Table of formation energy and mean nearest-neighbour distance for crystals of three elements

Calculated values of formation energy and mean nearest-neighbour distance for 7 crystals of three elements follow. Method: PBE, program: VASP 6.6.1.

| crystal | formation energy (eV/atom) | mean nearest-neighbour distance (Å) |
|---|---|---|
| Mg2ZnTl (F-43m) | 0.09 | 3.08 |
| Zr3HfN4 (P-3m1) | -1.72 | 2.29 |
| Zr2HgN2 (P4mm) | -0.79 | 2.21 |
| CdBi2O6 (Pmn2_1) | -0.78 | 2.15 |
| NbBiO4 (I-4m2) | -2.05 | 2.05 |
| Zn2CdO3 (P6_3mc) | -1.25 | 2.03 |
| HfTi3O8 (C2/m) | -3.15 | 1.98 |

The mean nearest-neighbour distance and the formation energy tend to increase together across the table. Counterexample: Zr3HfN4, mean nearest-neighbour distance 2.29 Å, formation energy -1.72 eV/atom, against CdBi2O6, mean nearest-neighbour distance 2.15 Å, formation energy -0.78 eV/atom. The mean nearest-neighbour distance is larger for Zr3HfN4, the formation energy lower. Mean formation energy: -1.81 eV/atom for the 4 entries that contain oxygen, -0.81 eV/atom for the rest.